# Computed electron affinity, band gap and ionisation energy for sheets that contain germanium

All values in the table were calculated with PBE0@PBE in GPAW 26.7.0 and give the electron affinity, band gap and ionisation energy of 6 sheets that contain germanium. Structural relaxation was carried out beforehand with PBE+D3(BJ).

```
crystal          form  electron affinity (eV)  band gap (eV)  ionisation energy (eV)
GeSnS4   single layer                   4.975            2.5                     7.4
NaGeI3       2 layers                   2.719            4.1                     6.8
Ge2AsP   single layer                   3.201            2.8                     6.0
SiGeP2       2 layers                   3.412            2.2                     5.6
SiGe5P6      2 layers                   3.564            1.9                     5.5
GeP          2 layers                   3.598            1.8                     5.4
```

GeSnS4 has the highest ionisation energy in the table (7.4 eV), and GeP has the lowest ionisation energy (5.4 eV). Where the ionisation energy is higher, the band gap is mostly larger as well. One exception is GeSnS4, whose ionisation energy (7.4 eV) is higher than that of NaGeI3 (6.8 eV) while its band gap (2.5 eV) is smaller than that of NaGeI3 (4.1 eV).